Density and mean nearest-neighbour distance calculated for crystals that contain hafnium

The following table reports calculated density and mean nearest-neighbour distance for 10 crystals that contain hafnium, obtained with PBEsol in VASP.

| crystal | structure | density (g/cm³) | mean nearest-neighbour distance (Å) |
|---|---|---|---|
| HfTi2VSi4 | Pmmm | 6.27 | 2.5685 |
| YZr3HfAlN2 | P3m1 | 7.11 | 2.4560 |
| ZrHf2Sn3N8 | C2/m | 8.22 | 2.1159 |
| Hf2TiMoO8 | P-4m2 | 8.52 | 2.0268 |
| CaHfCd6 | P4/mmm | 8.54 | 3.0321 |
| ThHf2O6 | P-31m | 9.13 | 2.1027 |
| HfNb4N5 | Immm | 9.64 | 2.1803 |
| Hf2NbO6 | P-3m1 | 9.68 | 2.1583 |
| Hf2VC3 | Immm | 11.08 | 2.1958 |
| HfTiTaCo9 | P4mm | 11.26 | 2.5015 |

The density and the mean nearest-neighbour distance vary largely independently of one another in the present data. Hf2TiMoO8 and CaHfCd6 have nearly the same density (8.52 g/cm³ and 8.54 g/cm³) but clearly different values of the mean nearest-neighbour distance (2.0268 Å and 3.0321 Å). The mean nearest-neighbour distance ranges from 2.0268 Å for Hf2TiMoO8 to 3.0321 Å for CaHfCd6.